# Computed values of volume per atom and product of resistivity and mean free path for crystals of space group R-3m

Calculations with PBEsol in VASP yield the volume per atom and product of resistivity and mean free path of 11 crystals of space group R-3m, which the table collects.

```
crystal,volume per atom (Å³),resistivity × mean free path (×10⁻¹⁶ Ω m²)
CoNi2Cu,10.6,5.81
NiCu,10.8,6.84
Mg2Ni3N,11.4,12.61
CoNiRu2,12.0,4.87
NiCu2Ag,12.5,8.08
Cu3Pt,12.5,8.16
W3Mo2,15.6,7.31
Ta2Re3,15.7,8.50
GaInP2,18.4,8.55
Ag2Bi,21.5,11.47
CaGa2,23.8,12.84
```

The volume per atom and the product of resistivity and mean free path mostly rise together: crystals with a larger volume per atom usually show a larger product of resistivity and mean free path. The tendency does not hold for W3Mo2 and Mg2Ni3N. Although W3Mo2 has a larger volume per atom (15.6 Å³, compared with 11.4 Å³), its product of resistivity and mean free path is smaller: 7.31 ×10⁻¹⁶ Ω m² against 12.61 ×10⁻¹⁶ Ω m².

The tendency also fails for CoNiRu2 and NiCu. Of the two, CoNiRu2 has the larger volume per atom, at 12.0 Å³ against 10.8 Å³, while its product of resistivity and mean free path (4.87 ×10⁻¹⁶ Ω m²) is smaller than that of NiCu (6.84 ×10⁻¹⁶ Ω m²). Of the crystals in the table, CaGa2 has the largest product of resistivity and mean free path, 12.84 ×10⁻¹⁶ Ω m², and CoNiRu2 the smallest product of resistivity and mean free path, 4.87 ×10⁻¹⁶ Ω m².